**Density and volume per atom for a set of crystals with the rock-salt structure**

For 7 crystals with the rock-salt structure, the density and volume per atom were calculated with r2SCAN, using VASP 6.6.1, and are given below. The mean atomic mass in the table was not a result of the calculations but followed from the formula.

| crystal | density (g/cm³) | mean atomic mass (u) | volume per atom (Å³) |
|---|---|---|---|
| PtB | 14.80 | 102.95 | 11.6 |
| CuP | 5.62 | 47.26 | 14.0 |
| AlRu | 7.06 | 64.03 | 15.1 |
| CuSb | 7.89 | 92.65 | 19.5 |
| AgCl | 5.59 | 71.66 | 21.3 |
| InSb | 6.95 | 118.29 | 28.3 |
| BaCu | 4.61 | 100.44 | 36.2 |

Crystals with a larger volume per atom mostly had a lower density. One counterexample was CuSb, whose volume per atom of 19.5 Å³ was larger than that of CuP, at 14.0 Å³. Its density, 7.89 g/cm³, was nevertheless higher than the 5.62 g/cm³ found for CuP. Although CuSb had the larger volume per atom, it was the denser of the two, because its atoms were heavier on average (92.65 u against 47.26 u for CuP). The density ranged from 4.61 g/cm³ for BaCu to 14.80 g/cm³ for PtB.